For 7 crystals that contain cobalt, the volume per atom, transverse speed of sound, longitudinal speed of sound and bulk modulus were calculated with GFN1-xTB in tblite 0.8.0 and collected in the table below.

| crystal | volume per atom (Å³) | transverse speed of sound (km/s) | longitudinal speed of sound (km/s) | bulk modulus (GPa) |
|---|---|---|---|---|
| Co2Ni2Si3Ge (Pm) | 12.9 | 2.81 | 5.516 | 125 |
| Co3PdSi4 (R3) | 12.3 | 2.86 | 5.944 | 163 |
| Co3PtSi4 (Pm) | 13.3 | 2.99 | 5.822 | 166 |
| CoSi (P2_13) | 11.5 | 3.44 | 6.840 | 195 |
| Co3IrSi4 (R3) | 12.4 | 2.80 | 5.635 | 172 |
| Co6PdPtSi8 (R3) | 12.4 | 2.70 | 5.580 | 157 |
| Co3RhSi4 (R3) | 12.2 | 3.13 | 6.300 | 178 |

Co3PtSi4 came out with the largest volume per atom (13.3 Å³), while CoSi had the smallest (11.5 Å³). Where the volume per atom was larger, the longitudinal speed of sound was mostly lower. Co3PtSi4 and Co6PdPtSi8 did not fit this. The volume per atom of Co3PtSi4 was larger (13.3 Å³ against 12.4 Å³), but its longitudinal speed of sound, 5.822 km/s, was higher than the 5.580 km/s of Co6PdPtSi8.